For 17 films that contain indium, the surface energy, density of states near the Fermi level, band gap and work function were computed with PBE in Quantum ESPRESSO 7.5. The table shows them.

```
crystal	crystal structure	film	surface energy (J/m²)	DOS within 0.2 eV of the Fermi level (states/eV per atom)	band gap (eV)	work function (eV)
La2InCu2(101)	P4/mbm	3.5 Å	0.973	0.988	0.00	2.950
La2InNi2(101)	P4/mbm	3.5 Å	1.002	0.926	0.00	2.558
ScNbInC(10-10)	P6_3mc	5.6 Å	1.880	0.822	0.00	4.038
In2Ni3Bi2(001)	C2/m	10.4 Å	0.691	0.677	0.00	4.176
YInP2(11-20)	R-3m	6.0 Å	0.994	0.642	0.00	4.160
Ti4InSbC2(11-20)	P-6m2	6.4 Å	1.820	0.624	0.00	3.777
In4Sn(010)	C2/m	7.1 Å	0.342	0.600	0.00	3.981
In2Ir(010)	Fddd	5.0 Å	0.910	0.536	0.00	4.252
In3Pd2(0001)	P-3m1	11.3 Å	0.854	0.527	0.00	4.146
LaZn2InAs(100)	P4/nmm	7.1 Å	0.595	0.518	0.00	3.923
InHg(11-20)	R-3m	7.4 Å	0.270	0.476	0.00	3.986
Al3In(100)	I4/mmm	10.5 Å	0.610	0.466	0.00	4.243
In4CuAg(100)	I422	13.7 Å	0.535	0.451	0.00	3.944
In2SbP(11-20)	R-3m	8.0 Å	0.449	0.420	0.00	4.105
InSn2(100)	P2_1	8.9 Å	0.301	0.410	0.00	3.852
InAuPdPt(110)	Pmm2	7.1 Å	0.869	0.344	0.00	4.814
InAg(11-20)	P3m1	9.8 Å	0.386	0.326	0.00	3.879
```

In most cases, the crystal with the higher surface energy also has the higher density of states near the Fermi level. An exception is InAuPdPt(110): its surface energy is higher than that of In4Sn(010) (0.869 J/m² against 0.342 J/m²), yet its density of states near the Fermi level is lower (0.344 states/eV per atom against 0.600 states/eV per atom).